## Crystals of space group Fm-3m: net spin moment per atom and degree of spin polarisation near the Fermi level

Here are 10 crystals of space group Fm-3m, each with its net spin moment per atom and degree of spin polarisation near the Fermi level. None of these numbers is measured. They come from PBEsol calculations that I ran in Quantum ESPRESSO.

\begin{tabular}{lrr}
\hline
crystal & net moment per atom (μB) & degree of spin polarisation (\%) \\
\hline
Sr2CdOsO6 & 0.20 & 95.81 \\
Cs2MnTlH6 & 0.37 & 24.77 \\
Sr2VMnO6 & 0.21 & 66.10 \\
K2MnAgF6 & 0.40 & 100.00 \\
Ni7W & 0.14 & 28.29 \\
La2MnAlSe6 & 0.40 & 30.72 \\
La2ScRuO6 & 0.10 & 66.78 \\
La2TiVO6 & 0.16 & 25.46 \\
Sr2FeMoS6 & 0.34 & 2.90 \\
Cs2IrCl6 & 0.11 & 87.95 \\
\hline
\end{tabular}

I looked for a link between the degree of spin polarisation near the Fermi level and the net spin moment per atom in these crystals and did not find a clear one. Splitting the table in two, I get a mean net spin moment per atom of 0.35 μB for the 4 crystals that contain manganese and of 0.18 μB for the rest.